## Calculated formation energy, elastic constant C44 and density of crystals that contain tin

Here we collect 16 crystals that contain tin. For each one the table gives the formation energy, elastic constant C44 and density, calculated with PET-OMat-S using UPET 0.3.1.

```
crystal	structure	formation energy (eV/atom)	C44 (GPa)	density (g/cm³)
Cd6SnSe7	I4/mmm	-0.473	24	6.6
NiCuSn2	P-6m2	-0.130	51	8.2
Mo3GeSnC3	P3m1	0.555	14	6.8
Cu2PdSn	Heusler	-0.145	63	9.7
ZnSnTe2	R-3m	-0.240	15	6.5
CuAu2Sn	P3m1	0.085	21	12.5
Sn3TeSe2	P-3m1	-0.388	39	6.0
Au2PdSn	Heusler	-0.162	30	13.8
Cu2AuSn	F-43m	0.052	10	11.1
CdSnTeS	P4/mmm	-0.277	16	6.0
V3Mn3SnPb	P-6m2	0.131	58	9.0
AuSn	NiAs type	-0.210	20	11.0
GeSnTeS	R3m	-0.242	23	5.4
Sn2PbC3	P3m1	0.983	65	7.7
CoCuSn2	P-6m2	-0.017	54	8.2
Cu2PdSn	F-43m	-0.171	48	9.6
```

Sn2PbC3 comes out on top in elastic constant C44, at 65 GPa, while Cu2AuSn sits at the bottom with 10 GPa. Knowing the elastic constant C44 of one of these crystals tells you little about its formation energy. The mean elastic constant C44 is 20 GPa for the 4 crystals that contain gold and 39 GPa for all others.

Some of these crystals exist only on paper, and calculations of this kind do not show whether they can be made.